# Calculated elastic constant C13, longitudinal speed of sound and elastic constant C12 of crystals of three elements

In this section I turn to 14 crystals of three elements. Their elastic constant C13, longitudinal speed of sound and elastic constant C12, as listed below, come from calculations with MACE-MPA-0 that I carried out in MACE.

```json
[
  {"crystal": "Zn2SeS (P-4m2)", "C13 (GPa)": 51, "longitudinal speed of sound (km/s)": 4.68, "C12 (GPa)": 27.64},
  {"crystal": "Ti6SiGe2 (P-62m)", "C13 (GPa)": 112, "longitudinal speed of sound (km/s)": 6.97, "C12 (GPa)": 110.30},
  {"crystal": "Zr4NbN5 (R-3m)", "C13 (GPa)": 201, "longitudinal speed of sound (km/s)": 7.51, "C12 (GPa)": 171.99},
  {"crystal": "Co2RhRu (R-3m)", "C13 (GPa)": 115, "longitudinal speed of sound (km/s)": 6.19, "C12 (GPa)": 169.98},
  {"crystal": "HfNbC2 (P-3m1)", "C13 (GPa)": 161, "longitudinal speed of sound (km/s)": 6.30, "C12 (GPa)": 149.30},
  {"crystal": "TiTaNb2 (P4mm)", "C13 (GPa)": 124, "longitudinal speed of sound (km/s)": 3.97, "C12 (GPa)": 113.19},
  {"crystal": "Nb2CuRu (P4/mmm)", "C13 (GPa)": 119, "longitudinal speed of sound (km/s)": 4.79, "C12 (GPa)": 115.00},
  {"crystal": "SiGe5N8 (I-4)", "C13 (GPa)": 146, "longitudinal speed of sound (km/s)": 7.76, "C12 (GPa)": 149.85},
  {"crystal": "VWC2 (P-3m1)", "C13 (GPa)": 273, "longitudinal speed of sound (km/s)": 8.17, "C12 (GPa)": 303.77},
  {"crystal": "Ga2CO (P-6m2)", "C13 (GPa)": 133, "longitudinal speed of sound (km/s)": 6.45, "C12 (GPa)": 143.63},
  {"crystal": "LiAsO2 (R-3m)", "C13 (GPa)": 41, "longitudinal speed of sound (km/s)": 4.75, "C12 (GPa)": 58.08},
  {"crystal": "AlInBi2 (R3m)", "C13 (GPa)": 25, "longitudinal speed of sound (km/s)": 2.73, "C12 (GPa)": 26.18},
  {"crystal": "Hf4VC5 (I4/mmm)", "C13 (GPa)": 121, "longitudinal speed of sound (km/s)": 6.68, "C12 (GPa)": 153.74},
  {"crystal": "NbCo6Ge6 (P6/mmm)", "C13 (GPa)": 100, "longitudinal speed of sound (km/s)": 5.70, "C12 (GPa)": 129.66}
]
```

Of the crystals in the table, VWC2 has the highest longitudinal speed of sound, 8.17 km/s, and AlInBi2 the lowest, 2.73 km/s. I find that longitudinal speed of sound and elastic constant C12 tend to rise together: where the longitudinal speed of sound is higher, the elastic constant C12 is usually higher as well. Consider Ti6SiGe2 and Co2RhRu. The longitudinal speed of sound is 6.97 km/s for Ti6SiGe2 and 6.19 km/s for Co2RhRu, so Ti6SiGe2 has the higher longitudinal speed of sound. Its elastic constant C12, however, is lower: 110.30 GPa, as against 169.98 GPa. If I take only the 4 crystals that contain carbon, the mean longitudinal speed of sound comes to 6.90 km/s. The remaining crystals give a mean of 5.50 km/s.